Point defects in crystals that contain antimony and their outward shift of the neighbours, maximum shift of a host atom and defect formation energy

Here we compare 17 point defects in crystals that contain antimony. For each, the table gives the outward shift of the neighbours, maximum shift of a host atom and defect formation energy. These were calculated with PBE+D3(BJ), using VASP.

```
crystal      crystal structure                                                       defect  mean outward shift of neighbours (Å)  max. shift of a host atom (Å)  defect formation energy (eV)
SbSeBr                    Pnma                                 Sb vacancy, cell of 23 atoms                                  −0.3                           1.94                         2.426
Sb2SeSI2                Pmn2_1             Sb-on-I antisite (site 2 of 2), cell of 24 atoms                                  −0.1                           0.50                         2.358
Bi2Sb2Te5S                C2/m                           S-on-Sb antisite, cell of 30 atoms                                   0.1                           0.48                         1.215
Bi2Sb2Se3S3                R3m                   Se vacancy (site 2 of 3), cell of 29 atoms                                  −0.2                           0.38                         1.813
Sb4Te5Se                  C2/m         Sb vacancy (next to 2 Se and 4 Te), cell of 29 atoms                                   0.0                           0.32                         1.677
Sb2TeSe2                  R-3m                                 Te vacancy, cell of 34 atoms                                  −0.2                           0.31                         1.852
Sb2Te2Se                    Cm                   Se vacancy (site 2 of 3), cell of 29 atoms                                  −0.1                           0.26                         1.582
BiSb3Te6                    Cm           Bi-on-Te antisite (next to 2 Sb), cell of 30 atoms                                   0.0                           0.25                         0.110
Sb4Te3Se3                   Pm  Se-on-Sb antisite (next to 4 Se and 2 Te), cell of 40 atoms                                   0.0                           0.24                         1.078
Sb4Te3S3                   R3m                    S vacancy (site 2 of 3), cell of 29 atoms                                  −0.1                           0.20                         2.034
BiSb3Te3Se3                R3m  Sb-on-Se antisite (next to 3 Bi and 3 Sb), cell of 30 atoms                                   0.0                           0.12                         1.390
BiSb3Te4Se2                R3m            Sb-on-Se antisite (6-fold site), cell of 30 atoms                                   0.0                           0.10                         1.372
InSbTe2Se                  R3m            Te-on-Se antisite (3-fold site), cell of 30 atoms                                   0.1                           0.08                         0.168
BiSbTe2S                   R3m                          Sb-on-Bi antisite, cell of 35 atoms                                   0.0                           0.08                         0.272
BiSbTe3                     Cm            Bi-on-Sb antisite (site 3 of 3), cell of 30 atoms                                   0.1                           0.08                        −0.258
Sb2Te3                    R-3m                          Te-on-Sb antisite, cell of 35 atoms                                   0.0                           0.06                         1.077
Sb6Te8Se                    Cm            Se-on-Te antisite (site 4 of 5), cell of 30 atoms                                   0.0                           0.06                        −0.126
```

Crystals with a larger outward shift of the neighbours mostly have a lower defect formation energy. This is a tendency, not a strict rule. The S-on-Sb antisite in Bi2Sb2Te5S and the Se-on-Te antisite in Sb6Te8Se do not fit the tendency. The S-on-Sb antisite in Bi2Sb2Te5S has a larger outward shift of the neighbours (0.1 Å, against 0.0 Å for the Se-on-Te antisite in Sb6Te8Se). Its defect formation energy is higher all the same (1.215 eV, against −0.126 eV). We treat only neutral defects. The energies assume atoms come from or go to the pure elements.